This memo collects calculated elastic constant C11 and volume per atom for 10 crystals that contain nitrogen. The calculations were run with SevenNet-0+D3(BJ) in SevenNet. No calculation was needed for the mean atomic mass, since it follows from the formula.

| crystal | structure | C11 (GPa) | mean atomic mass (u) | volume per atom (Å³) |
|---|---|---|---|---|
| GaInN2 | P3m1 | 234 | 53.14 | 13.582 |
| ScInN2 | I4_1/amd | 293 | 46.95 | 11.990 |
| AlGa3In2N6 | P3m1 | 268 | 45.82 | 12.662 |
| ScAlInN3 | P3m1 | 305 | 38.13 | 10.778 |
| Ca2NCl | P-3m1 | 121 | 32.40 | 18.770 |
| Ti2N2O | I4/mmm | 189 | 27.95 | 14.129 |
| Sc4AlN5 | R-3m | 386 | 27.68 | 10.537 |
| Si5SnN8 | F-43m | 404 | 26.51 | 9.249 |
| Ca2HN | P-3m1 | 119 | 23.79 | 15.892 |
| AlN | wurtzite | 350 | 20.49 | 10.396 |

The volume per atom and the elastic constant C11 mostly move in opposite directions. A crystal with a larger volume per atom usually has a lower elastic constant C11. Compare Ca2NCl and Ca2HN: the volume per atom is larger for Ca2NCl (18.770 Å³ as opposed to 15.892 Å³), yet the elastic constant C11 of Ca2NCl is higher, at 121 GPa against 119 GPa.